Calculated formation energy, density and lattice parameter a for 6 crystals of space group Im-3m that contain palladium are given in the table. The calculations used r2SCAN as implemented in VASP. The mean atomic mass follows from the formula alone and was not calculated.

```
crystal  formation energy (eV/atom)  mean atomic mass (u)  density (g/cm³)  a (Å)
Mg7Pd3                      -0.4076                 48.94             4.10  9.252
Al7Pd3                      -0.5591                 50.81             5.09  8.719
Ga7Pd3                      -0.4200                 80.73             7.92  8.780
Pd3Sn7                      -0.1921                115.02             8.41  9.683
In7Pd3                      -0.4480                112.30             8.66  9.515
Cd7Pd3                      -0.2036                110.61             8.74  9.438
```

Of the crystals listed, Pd3Sn7 has the largest lattice parameter a, at 9.683 Å, while Al7Pd3 has the smallest, at 8.719 Å. There is a general tendency for the lattice parameter a to be larger in crystals whose mean atomic mass is higher, with some departures.

Compare Al7Pd3 with Mg7Pd3. The mean atomic mass is 50.81 u for Al7Pd3 and 48.94 u for Mg7Pd3, so it is higher for Al7Pd3, yet the lattice parameter a of Al7Pd3, 8.719 Å, is smaller than the 9.252 Å of Mg7Pd3. For Al7Pd3 8.719 Å, Ga7Pd3 8.780 Å, In7Pd3 9.515 Å, with one element exchanged down the periodic table, the lattice parameter a increases monotonically.